Work function, surface energy, density of states near the Fermi level and mean nearest-neighbour distance across a set of films with (11-20) faces

The table below lists the calculated work function, surface energy, density of states near the Fermi level and mean nearest-neighbour distance of 14 films with (11-20) faces, obtained with PBEsol in GPAW.

| crystal | crystal structure | film | work function (eV) | surface energy (J/m²) | DOS within 0.2 eV of the Fermi level (states/eV per atom) | mean nearest-neighbour distance (Å) |
|---|---|---|---|---|---|---|
| SrZrPI(11-20) | R3m | 6.1 Å | 2.59 | 0.68 | 0.671 | 2.745 |
| BaSi2(11-20) | CdI2 type | 10.1 Å | 3.15 | 0.57 | 0.327 | 2.716 |
| HfTiC(11-20) | R3m | 4.7 Å | 3.35 | 3.00 | 1.068 | 2.079 |
| SrMn2As2(11-20) | P-3m1 | 4.0 Å | 3.48 | 0.89 | 0.625 | 2.480 |
| SrAlGa(11-20) | P-6m2 | 6.6 Å | 3.53 | 1.04 | 1.048 | 2.810 |
| TiAl(11-20) | WC type | 5.7 Å | 3.54 | 1.65 | 0.683 | 2.687 |
| GePb(11-20) | P3m1 | 5.8 Å | 3.97 | 0.37 | 0.269 | 2.773 |
| YAl2Ge2(11-20) | P-3m1 | 8.5 Å | 4.03 | 1.10 | 0.588 | 2.610 |
| NbS(11-20) | WC type | 9.8 Å | 4.16 | 1.53 | 0.778 | 2.473 |
| AlAg(11-20) | R-3m | 10.2 Å | 4.34 | 1.04 | 0.405 | 2.721 |
| Cd2NF(11-20) | R-3m | 3.5 Å | 4.61 | 0.89 | 0.347 | 2.199 |
| AgInTe2(11-20) | R-3m | 6.3 Å | 4.71 | 0.52 | 0.553 | 2.853 |
| WP(11-20) | WC type | 9.6 Å | 4.79 | 2.66 | 0.727 | 2.422 |
| ZrHfSe4(11-20) | R-3m | 9.9 Å | 4.95 | 0.02 | 0.166 | 2.618 |

Looking down the table, the crystals with a higher surface energy mostly show a higher density of states near the Fermi level as well. Still, there are departures from the trend, such as AlAg(11-20) and SrZrPI(11-20). Here AlAg(11-20) has the higher surface energy, at 1.04 J/m² against 0.68 J/m², while its density of states near the Fermi level is lower, at 0.405 states/eV per atom against 0.671 states/eV per atom. The density of states near the Fermi level spans from 0.166 states/eV per atom for ZrHfSe4(11-20) up to 1.068 states/eV per atom for HfTiC(11-20).